# Calculated electron affinity, minimum direct gap and ionisation energy of films that contain oxygen

This table holds the electron affinity, minimum direct gap and ionisation energy for 13 films that contain oxygen. None of it is measured: the numbers were computed with optB88-vdW, using SIESTA 5.4.2. The atomic positions and cell shapes used here were obtained earlier with PBEsol.

```
crystal         crystal structure                    film  electron affinity (eV)  minimum direct gap (eV)  ionisation energy (eV)
Al2O3(0001)                     –  9 Å, Al at the surface                   1.934                    5.093                     7.0
LiNbO3(0001)                  R-3                   9.4 Å                   2.955                    3.990                     6.9
Sr2ZrHfO6(100)               I4/m                  11.5 Å                   2.121                    3.863                     6.0
LaNbO4(001)                I4_1/a                   8.6 Å                   2.992                    3.848                     6.8
Y2O3(001)                 P-42_1c                  11.7 Å                   1.442                    2.846                     4.1
AlGaO3(10-11)                 R-3                   4.0 Å                   3.850                    2.715                     6.5
TaGaO4(110)              I4_1/amd                   4.5 Å                   5.657                    2.568                     8.2
BaZnSO(100)                  Cmcm                   7.8 Å                   2.024                    2.268                     4.3
SiGeO4(010)                  Cmmm                  12.3 Å                   5.793                    2.216                     8.0
TiO2(001)                    Pnma                   4.5 Å                   4.197                    2.178                     6.4
Ga2O3(100)                   C2/m                  11.9 Å                   5.122                    2.167                     7.3
Hf3TiO8(001)                 Immm                  10.1 Å                   5.442                    1.663                     7.0
TlSn2SbO6(010)               Amm2                   8.6 Å                   3.877                    1.578                     5.4
```

Where the minimum direct gap is larger, the electron affinity is usually smaller. An exception to watch for is TaGaO4(110). Its minimum direct gap of 2.568 eV is above the 1.578 eV of TlSn2SbO6(010), and still its electron affinity (5.657 eV) is larger than that of TlSn2SbO6(010) (3.877 eV). The largest minimum direct gap belongs to Al2O3(0001), with 5.093 eV, and the smallest minimum direct gap to TlSn2SbO6(010), with 1.578 eV.